Each row holds one of 10 films that contain lead, with its work function, density of states near the Fermi level, surface energy and band gap as calculated by PBEsol in Quantum ESPRESSO.

| crystal | crystal structure | film | work function (eV) | DOS within 0.2 eV of the Fermi level (states/eV per atom) | surface energy (J/m²) | band gap (eV) |
|---|---|---|---|---|---|---|
| Ti4HgPbC2(11-20) | P-6m2 | 7.8 Å | 3.7 | 0.78 | 2.1 | 0.000 |
| Sc4CdPb(11-20) | P-6m2 | 10.0 Å | 3.8 | 1.43 | 1.2 | 0.000 |
| Sc2ZnPb(110) | P4/mmm | 9.8 Å | 4.0 | 1.10 | 1.0 | 0.000 |
| ZnPdRuPb(110) | P4mm | 11.4 Å | 4.5 | 0.60 | 1.0 | 0.000 |
| RhPb2(101) | I4/mcm | 8.8 Å | 4.1 | 0.58 | 0.7 | 0.000 |
| PdPb2(101) | I4/mcm | 8.9 Å | 4.0 | 0.56 | 0.7 | 0.000 |
| GePb(11-20) | P3m1 | 3.9 Å | 4.0 | 0.46 | 0.5 | 0.000 |
| CdPb(11-20) | R-3m | 10.1 Å | 3.9 | 0.53 | 0.4 | 0.000 |
| BaPb3(0001) | R-3m | 14.3 Å | 3.2 | 0.46 | 0.4 | 0.000 |
| SnPb(110) | Pmma | 11.8 Å | 3.9 | 0.57 | 0.1 | 0.000 |

SnPb(110) shows the lowest surface energy (0.1 J/m²), while Ti4HgPbC2(11-20) shows the highest (2.1 J/m²). A higher surface energy generally goes with a higher density of states near the Fermi level in this table. Compare GePb(11-20) with SnPb(110): GePb(11-20) has a higher surface energy (0.5 J/m² against 0.1 J/m²), and still its density of states near the Fermi level is lower (0.46 states/eV per atom against 0.57 states/eV per atom).